Table of change in volume per atom and distance to the site's neighbours for point defects in crystals that contain silicon

This section records the change in volume per atom and distance to the site's neighbours calculated for 10 point defects in crystals that contain silicon. All values came from PBE+D3(BJ) calculations carried out in CP2K.

| crystal | crystal structure | defect | change in volume (%) | mean distance to neighbours (Å) |
|---|---|---|---|---|
| Si3C2 | Cm | 16.7% B | -7.77 | 1.60 |
| Si4GeC5 | Imm2 | 25% B | -6.67 | 1.73 |
| Si2Ge2C | R3m | 8.33% Ga | 0.42 | 1.99 |
| Si2GeC | P3m1 | 6.25% Ga | 0.46 | 2.15 |
| Si4Ge9Sn3 | P3m1 | 25% B | -5.17 | 2.31 |
| Si3GeC2 | P3m1 | Bi-doped, cell of 24 atoms | 2.70 | 2.35 |
| Si2Sn | P3m1 | 12.5% Sb | -0.33 | 2.61 |
| SiSn9 | R3m | 3.7% Al | -1.44 | 2.63 |
| SiSn | Imm2 | 6.67% Ge, −1.2% biaxial strain in the (001) plane | 0.50 | 2.63 |
| SiGeSn2 | Pmm2 | 25% Sb | 3.72 | 2.77 |

- A larger distance to the site's neighbours was usually found in the crystals whose change in volume per atom was larger.
- This tendency did not hold for Si2GeC with 6.25% Ga and SiSn9 with 3.7% Al. Although Si2GeC with 6.25% Ga had the larger change in volume per atom (0.46 % against -1.44 %), its distance to the site's neighbours of 2.15 Å was smaller than the 2.63 Å of SiSn9 with 3.7% Al.
- The largest distance to the site's neighbours in the table was that of SiGeSn2 with 25% Sb (2.77 Å), and the smallest was that of Si3C2 with 16.7% B (1.60 Å).